## Shear modulus and band gap computed for crystals that contain phosphorus

Using VASP 6.6.1 at the rev-vdW-DF2 level, we obtain the shear modulus and band gap for 12 crystals that contain phosphorus. The table below summarizes them.

\begin{tabular}{lrrr}
\hline
crystal & structure & shear modulus (GPa) & band gap (eV) \\
\hline
AsP & R3m & 45 & 0.00 \\
BP & R3m & 48 & 0.82 \\
AlGaSbP & Pmm2 & 36 & 0.20 \\
AlSnPS & P3m1 & 21 & 0.72 \\
AlGePS & P3m1 & 23 & 0.81 \\
AsP5 & Cm & 26 & 0.27 \\
GaBP2 & P-6m2 & 23 & 0.84 \\
InPO3 & R3m & 29 & 0.86 \\
SbP5 & Cm & 24 & 0.21 \\
GaP & P6\_3/mmc & 16 & 0.55 \\
AlP & P-6m2 & 8 & 0.00 \\
AlSiPS & P3m1 & 23 & 0.91 \\
\hline
\end{tabular}

For the shear modulus, BP marks the upper end of the table at 48 GPa, and AlP marks the lower end at 8 GPa. Across the table, the band gap and the shear modulus vary without a recognizable pattern. The band gap hardly separates BP from AlGePS (0.82 eV against 0.81 eV), but the shear modulus does: 48 GPa for BP, 23 GPa for AlGePS.

Such calculations do not establish that all of these crystals can be made, and some of them have so far appeared only on paper.